Elastic constant C13, shear modulus and mean nearest-neighbour distance of crystals that contain silicon

Using UPET and PET-OMat-S, the elastic constant C13, shear modulus and mean nearest-neighbour distance were calculated for 12 crystals that contain silicon, as listed in the table below.

| crystal | structure | C13 (GPa) | shear modulus (GPa) | mean nearest-neighbour distance (Å) |
|---|---|---|---|---|
| TiNiRuSi2 | I-4m2 | 137.1 | 60.00 | 2.4175 |
| HfSi2C3 | I-4m2 | 123.3 | 50.14 | 1.9606 |
| Co3Pt2Si10 | R-3m | 103.7 | 46.34 | 2.3399 |
| CoPd3Si2Ge2 | P4mm | 110.2 | 52.31 | 2.4886 |
| Ti3Co3SiGe2 | P-62m | 129.1 | 83.63 | 2.4461 |
| VIrSi | P-62m | 154.5 | 84.42 | 2.4526 |
| ZrSi5N8 | I-4 | 171.5 | 78.40 | 1.7669 |
| Si14GePb | P-4m2 | 52.2 | 51.65 | 2.3906 |
| Si5Sn | P31m | 31.9 | 48.15 | 2.3995 |
| ZnSiS3 | R3c | 43.5 | 28.73 | 2.3029 |
| NaRu3Si2 | P6/mmm | 130.0 | 54.32 | 2.5622 |
| Si2PbN4 | I-42d | 147.9 | 80.45 | 1.8130 |

Looking at the elastic constant C13, Si5Sn is at the low end of the table with 31.9 GPa and ZrSi5N8 at the high end with 171.5 GPa. The shear modulus mostly rises along with the elastic constant C13. TiNiRuSi2 does not fit this tendency. Its elastic constant C13 is higher than that of Ti3Co3SiGe2 (137.1 GPa against 129.1 GPa), yet its shear modulus is lower (60.00 GPa against 83.63 GPa). Although the elastic constant C13 is almost the same for Ti3Co3SiGe2 and NaRu3Si2, at 129.1 GPa and 130.0 GPa, the shear modulus differs clearly: 83.63 GPa against 54.32 GPa.